# Calculated density and basal-plane lattice thermal conductivity at 300 K for crystals that contain oxygen

Below are 6 crystals that contain oxygen. For each, density and basal-plane lattice thermal conductivity at 300 K were computed with PBEsol in VASP.

```json
[
  {"crystal": "HfO2 (I4_1/amd)", "density (g/cm³)": 8.467, "basal-plane lattice thermal conductivity at 300 K (W/(m K))": 19.9},
  {"crystal": "YBi2IO4 (P4/mmm)", "density (g/cm³)": 8.058, "basal-plane lattice thermal conductivity at 300 K (W/(m K))": 8.4},
  {"crystal": "CdSnO3 (R-3)", "density (g/cm³)": 7.097, "basal-plane lattice thermal conductivity at 300 K (W/(m K))": 8.2},
  {"crystal": "AlCuO2 (P6_3/mmc)", "density (g/cm³)": 5.127, "basal-plane lattice thermal conductivity at 300 K (W/(m K))": 53.4},
  {"crystal": "Li8PtO6 (R-3)", "density (g/cm³)": 4.570, "basal-plane lattice thermal conductivity at 300 K (W/(m K))": 4.3},
  {"crystal": "Li8PbO6 (R-3)", "density (g/cm³)": 4.305, "basal-plane lattice thermal conductivity at 300 K (W/(m K))": 3.5}
]
```

Crystals with a higher density tend to have a higher basal-plane lattice thermal conductivity at 300 K. Compare YBi2IO4 with AlCuO2. The density is 8.058 g/cm³ for YBi2IO4 and 5.127 g/cm³ for AlCuO2. The basal-plane lattice thermal conductivity at 300 K is 8.4 W/(m K) and 53.4 W/(m K). So YBi2IO4 has the higher density and yet the lower basal-plane lattice thermal conductivity at 300 K. HfO2 has the highest density in the table, 8.467 g/cm³. Li8PbO6 has the lowest density, 4.305 g/cm³.